Calculated minimum optical phonon frequency and Debye temperature of crystals of space group Cmmm

For 15 crystals of space group Cmmm, minimum optical phonon frequency and Debye temperature were computed at the MACE-MPA-0 level using MACE 0.3.16 and are summarized in the table. Mean atomic masses are derived from the formulae and do not result from the calculations.

| crystal | min. optical phonon at Γ (cm⁻¹) | elastic Debye temperature (K) | mean atomic mass (u) |
|---|---|---|---|
| In3Ni2Ag | 55 | 260.86 | 95 |
| MnFeNiPt | 77 | 351.97 | 91 |
| InFe5 | 94 | 401.33 | 66 |
| NaLaHf2O6 | -95 | 476.53 | 61 |
| ZrHf3N4 | 82 | 478.88 | 85 |
| Ba2SrSn3O9 | 46 | 479.33 | 57 |
| Fe4Co3Ni | 120 | 480.93 | 57 |
| MnNi5 | 159 | 483.19 | 58 |
| BaSr2Hf3O9 | -69 | 485.48 | 66 |
| MnCo2Ni5 | 115 | 501.03 | 58 |
| Ti2Sn3O10 | 72 | 576.86 | 41 |
| La3TiAl2O9 | 68 | 599.56 | 44 |
| ScNbO4 | -144 | 609.37 | 34 |
| VGaO4 | -247 | 621.58 | 31 |
| HfSiGe2O8 | 105 | 690.07 | 40 |

The highest Debye temperature is found for HfSiGe2O8, the lowest Debye temperature for In3Ni2Ag. In most cases the Debye temperature is lower where the mean atomic mass is higher. BaSr2Hf3O9 deviates from this trend: its mean atomic mass (66 u) exceeds that of Ba2SrSn3O9 (57 u), yet its Debye temperature (485.48 K) is higher than that of Ba2SrSn3O9 (479.33 K). Mean Debye temperature: 567.35 K for the 8 crystals that contain oxygen, 422.60 K for the rest. Convention: imaginary phonon frequencies appear as negative numbers in the table. Any such value signals that the structure is not stable as given.